### Calculated density and volume per atom of crystals that contain tellurium

The table below lists the density and volume per atom of 11 crystals that contain tellurium, as calculated with r2SCAN in the unnamed plane-wave code. It should be kept in mind that the mean atomic mass depends only on the formula and is not a computed result.

| crystal | density (g/cm³) | mean atomic mass (u) | volume per atom (Å³) |
|---|---|---|---|
| BaTe (rock salt) | 4.99 | 132.5 | 44.05 |
| BeTe (P6_3/mmc) | 3.96 | 68.3 | 28.65 |
| CrTe2 (P-3m1) | 6.37 | 102.4 | 26.71 |
| Te2S3 (P-3m1) | 4.47 | 70.3 | 26.09 |
| PbTe (rock salt) | 7.97 | 167.4 | 34.87 |
| Be4Te3S (P-43m) | 4.59 | 56.4 | 20.41 |
| MoTe2 (fluorite) | 8.01 | 117.0 | 24.28 |
| MgTe (zinc blende) | 3.74 | 76.0 | 33.76 |
| MoTe2 (P6_3/mmc) | 7.20 | 117.0 | 27.00 |
| TiTe2 (rutile) | 5.86 | 101.0 | 28.64 |
| Cd2TeO (P4/mmm) | 7.15 | 92.1 | 21.40 |

The highest density in the table is found for MoTe2 (fluorite), at 8.01 g/cm³, and the lowest density for MgTe, at 3.74 g/cm³. As a rule, though not without exceptions, the mean atomic mass is higher for those crystals whose density is higher. Exceptions do occur. For Be4Te3S, a density of 4.59 g/cm³ is found together with a mean atomic mass of 56.4 u, and for MgTe, a density of 3.74 g/cm³ together with a mean atomic mass of 76.0 u. Thus Be4Te3S has the higher density, but its mean atomic mass is lower. The lower density of MgTe compared with Be4Te3S is accounted for entirely by the room its atoms take up, with a volume per atom of 33.76 Å³ against 20.41 Å³. The heavier atoms of MgTe are outweighed by this difference in volume. A similar density does not guarantee a similar mean atomic mass. For PbTe and MoTe2 (fluorite), the density is 7.97 g/cm³ and 8.01 g/cm³, but the mean atomic mass is 167.4 u and 117.0 u.